Band gap, ionisation energy and electron affinity for films that contain arsenic

This table lists band gap, ionisation energy and electron affinity for 7 films that contain arsenic. All values were calculated with PBEsol in GPAW 26.7.0. Geometries were taken from an LDA relaxation done beforehand.

```
crystal           crystal structure                    film  band gap (eV)  ionisation energy (eV)  electron affinity (eV)
Al3GaSbAs3(010)                  Cm                  10.2 Å          0.570                    5.09                    4.52
Ga2AsP(11-20)                   R3m                   7.8 Å          0.999                    5.16                    4.17
GaInSbAs(11-20)                P3m1                   8.5 Å          1.015                    4.89                    3.88
Al2AsP(11-20)                  P3m1                   5.9 Å          1.063                    5.59                    4.53
Si15As2N18(0001)                  –  7 Å, As at the surface          1.221                    5.17                    3.95
Ga3AlAs4(010)                    Cm                   9.9 Å          1.317                    5.15                    3.83
GaInAsN(11-20)                  R3m                   3.6 Å          1.559                    5.14                    3.58
```

- The band gap ranges from 0.570 eV for Al3GaSbAs3(010) to 1.559 eV for GaInAsN(11-20).
- A larger band gap tends to go with a smaller electron affinity.
- Al2AsP(11-20) and Ga2AsP(11-20) are one exception to this. The band gap of Al2AsP(11-20) is larger (1.063 eV against 0.999 eV). Its electron affinity is larger (4.53 eV against 4.17 eV).